Crystals with the rutile structure: mean nearest-neighbour distance, lattice parameter c and density of states near the Fermi level

Listed here are mean nearest-neighbour distance, lattice parameter c and density of states near the Fermi level for 8 crystals with the rutile structure. They were obtained from calculations with VASP at the SCAN level.

| crystal | mean nearest-neighbour distance (Å) | c (Å) | DOS within 0.2 eV of the Fermi level (states/eV per atom) |
|---|---|---|---|
| WO2 | 1.958 | 2.66 | 0.25 |
| IrSe2 | 2.441 | 3.88 | 1.07 |
| IrS2 | 2.313 | 3.67 | 0.80 |
| RuO2 | 1.931 | 3.11 | 0.49 |
| MoS2 | 2.377 | 3.24 | 0.59 |
| MoSe2 | 2.495 | 3.36 | 0.64 |
| NbO2 | 2.021 | 2.91 | 0.46 |
| IrO2 | 1.956 | 3.17 | 0.47 |

MoSe2 has the largest mean nearest-neighbour distance in this set (2.495 Å). The smallest value is that of RuO2 (1.931 Å). A larger lattice parameter c mostly goes with a larger mean nearest-neighbour distance in this set.

RuO2 and WO2 do not follow this tendency. RuO2 has the larger lattice parameter c (3.11 Å against 2.66 Å), but its mean nearest-neighbour distance (1.931 Å) is smaller than that of WO2 (1.958 Å). Along IrO2 1.956 Å, IrS2 2.313 Å, IrSe2 2.441 Å, the mean nearest-neighbour distance grows from one member to the next.